### Sulfur interstitials in crystals that contain sulfur: maximum shift of a host atom, defect formation energy and gap between filled and empty levels

The table lists maximum shift of a host atom, defect formation energy and gap between filled and empty levels for 12 sulfur interstitials in crystals that contain sulfur. I calculated all values with PBE+D3(BJ) in VASP.

<table>
<tr><th>crystal</th><th>crystal structure</th><th>defect</th><th>max. shift of a host atom (Å)</th><th>defect formation energy (eV)</th><th>gap between filled and empty levels (eV)</th></tr>
<tr><td>Pt2Sn2SeS7</td><td>P3m1</td><td>S interstitial, cell of 37 atoms</td><td>0.513</td><td>0.91</td><td>0.37</td></tr>
<tr><td>SnS2</td><td>CdI2 type</td><td>S interstitial, cell of 28 atoms</td><td>0.640</td><td>2.33</td><td>0.53</td></tr>
<tr><td>WMoS4</td><td>P-6m2</td><td>S interstitial, −3% biaxial strain in the (0001) plane, cell of 25 atoms</td><td>0.940</td><td>3.20</td><td>0.67</td></tr>
<tr><td>MoS2</td><td>P6_3/mmc</td><td>S interstitial, +0.75% biaxial strain in the (0001) plane, cell of 25 atoms</td><td>0.971</td><td>4.17</td><td>0.36</td></tr>
<tr><td>WMo3S8</td><td>Imm2</td><td>S interstitial, cell of 25 atoms</td><td>0.983</td><td>2.84</td><td>0.48</td></tr>
<tr><td>HfSnS4</td><td>P-3m1</td><td>S interstitial, cell of 25 atoms</td><td>1.041</td><td>1.19</td><td>0.62</td></tr>
<tr><td>ZrHfS4</td><td>P-3m1</td><td>S interstitial, cell of 37 atoms</td><td>1.042</td><td>1.17</td><td>0.35</td></tr>
<tr><td>HfSeS</td><td>P3m1</td><td>S interstitial, cell of 28 atoms</td><td>1.052</td><td>1.47</td><td>0.63</td></tr>
<tr><td>TiSnS4</td><td>P3m1</td><td>S interstitial, cell of 25 atoms</td><td>1.091</td><td>0.59</td><td>0.48</td></tr>
<tr><td>InS</td><td>P-6m2</td><td>S interstitial, cell of 33 atoms</td><td>1.160</td><td>2.72</td><td>0.60</td></tr>
<tr><td>SbSI</td><td>Pnma</td><td>S interstitial, cell of 25 atoms</td><td>1.333</td><td>1.24</td><td>1.07</td></tr>
<tr><td>W4Se7S</td><td>P3m1</td><td>S interstitial, cell of 37 atoms</td><td>1.459</td><td>1.60</td><td>0.45</td></tr>
</table>

Sorting by maximum shift of a host atom gives no clear order in the gap between filled and empty levels. The S interstitial in SbSI has the largest gap between filled and empty levels in the table, 1.07 eV. The S interstitial in ZrHfS4 has the smallest, 0.35 eV.